Point defects in crystals that contain carbon: density of states near the Fermi level and outward shift of the neighbours

For 10 point defects in crystals that contain carbon I ran PBE calculations in VASP. The table shows the resulting density of states near the Fermi level and outward shift of the neighbours.

| crystal | crystal structure | defect | DOS within 0.4 eV of the Fermi level (states/eV per atom) | mean outward shift of neighbours (Å) |
|---|---|---|---|---|
| Si7C | Amm2 | Si-on-C antisite, cell of 32 atoms | 0.1 | 0.31 |
| Si8GeC7 | Pm | C vacancy (site 1 of 7), cell of 31 atoms | 0.1 | −0.08 |
| HfNbCN | P3m1 | N vacancy, cell of 35 atoms | 0.2 | 0.04 |
| Hf3CN2 | P-3m1 | C-on-N antisite, +0.8% biaxial strain in the (0001) plane, cell of 24 atoms | 0.3 | −0.02 |
| Hf2TaNbC4 | P2/m | Hf-on-Nb antisite, cell of 32 atoms | 0.3 | 0.02 |
| ZrHf3CN3 | R3m | Zr-on-Hf antisite (site 3 of 3), cell of 32 atoms | 0.3 | 0.02 |
| ZrHf3C4 | R-3m | Hf vacancy (site 1 of 2), cell of 31 atoms | 0.3 | 0.09 |
| YNbC2 | R-3m | Y vacancy, cell of 27 atoms | 0.3 | 0.07 |
| HfTi3CN3 | R3m | Ti-on-Hf antisite, cell of 32 atoms | 0.4 | −0.03 |
| Sc3AlC | Pm-3m | Al-on-C antisite, cell of 40 atoms | 0.5 | 0.18 |

The outward shift of the neighbours tells you little about the density of states near the Fermi level in this table. I don't see a consistent pattern. I get a mean outward shift of the neighbours of 0.02 Å for the 6 crystals that contain hafnium and 0.12 Å for all others.